Formation energy, effective electron mass, Debye temperature and effective hole mass of 9 crystals that contain iodine, from PBE calculations in SIESTA.

```
crystal	formation energy (eV/atom)	electron mass (mₑ)	elastic Debye temperature (K)	hole mass (mₑ)
Cs4InTl3I8 (P-3m1)	-1.3596	0.39	87.7	1.9
Cs4In3TlI8 (P-3m1)	-1.3089	0.39	90.9	1.6
KTlI2 (P-3m1)	-1.3895	0.36	100.4	1.1
Cs4I3Cl (Im-3m)	-2.0133	0.30	126.9	0.9
Cs4I3Br (Im-3m)	-2.0043	0.29	129.0	0.9
Cs4IBr3 (Im-3m)	-2.0929	0.31	132.9	1.0
Cs4ICl3 (Im-3m)	-2.1541	0.35	144.6	0.9
KNa3I4 (Pm-3m)	-1.6342	0.31	151.2	0.9
Li4I3Br (Pm-3m)	-1.5832	0.45	220.1	0.9
```

- Where effective hole mass is larger, Debye temperature is mostly lower.
- Against the trend, Cs4IBr3 has a larger effective hole mass than Cs4I3Cl, 1.0 mₑ against 0.9 mₑ, while its Debye temperature of 132.9 K is higher than the 126.9 K of Cs4I3Cl.
- 3 crystals contain thallium. Their mean Debye temperature is 93.0 K, that of the others 150.8 K.